The table lists the band gap and volume per atom of 9 crystals of the ReO3 type that contain fluorine, calculated with r2SCAN in VASP. The column of mean atomic mass derives from composition alone.

```
crystal  band gap (eV)  mean atomic mass (u)  volume per atom (Å³)
FeF3               1.1                 28.21                 14.36
LuF3               8.0                 57.99                 18.58
BiF3               3.5                 66.49                 23.08
YF3                8.0                 36.48                 20.58
InF3               4.8                 42.95                 17.81
AlF3               8.7                 20.99                 11.59
SbF3               1.8                 44.69                 20.97
LaF3               7.6                 48.98                 25.41
ScF3               7.0                 25.49                 16.50
```

At the two ends of the range in volume per atom stand LaF3, with 25.41 Å³, and AlF3, with 11.59 Å³. Where the volume per atom is larger, the mean atomic mass is mostly higher too.

The trend does not hold for SbF3 against LuF3. Although SbF3 has a larger volume per atom, 20.97 Å³ compared with 18.58 Å³, its mean atomic mass of 44.69 u is lower than the 57.99 u of LuF3. Replacing one element by the next member of its group raises the volume per atom at each step: ScF3 16.50 Å³, YF3 20.58 Å³, LaF3 25.41 Å³.